# Formation energy and mean nearest-neighbour distance of crystals that contain phosphorus

Each row of the table belongs to one of 17 crystals that contain phosphorus and shows its formation energy and mean nearest-neighbour distance, as SevenNet 0.13.0 calculates them with SevenNet-0.

```
crystal     structure  formation energy (eV/atom)  mean nearest-neighbour distance (Å)
Na2PClO8           P3                      -1.050                               1.6187
InB2AsP2        I-4m2                      -0.056                               2.0978
LiFe6P4         P-6m2                      -0.593                               2.2695
Al4Ga4P7N          Cm                      -0.479                               2.2712
TaVPC           P-6m2                       0.025                               2.2806
CdSiP2            R3m                      -0.058                               2.3020
AlGa4P5          Imm2                      -0.471                               2.3808
Ga4AsP3         P-43m                      -0.411                               2.3990
Al2GaInP4        P3m1                      -0.464                               2.4015
Ga5As3P2          R3m                      -0.377                               2.4185
ZrCoP2         P4/nmm                      -0.995                               2.4417
BaNi2P2        I4/mmm                      -0.804                               2.4773
Li4Zn4AsP3      P-43m                      -0.546                               2.5102
Nb2AsP             Cm                      -0.792                               2.5551
Ga2In4As5P         C2                      -0.257                               2.5566
Ag3Hg3P2         Pmmm                       0.237                               2.5661
SnP         rock salt                      -0.047                               2.7955
```

The formation energy ranges from -1.050 eV/atom for Na2PClO8 to 0.237 eV/atom for Ag3Hg3P2. Across the table, the formation energy and the mean nearest-neighbour distance vary without any evident connection.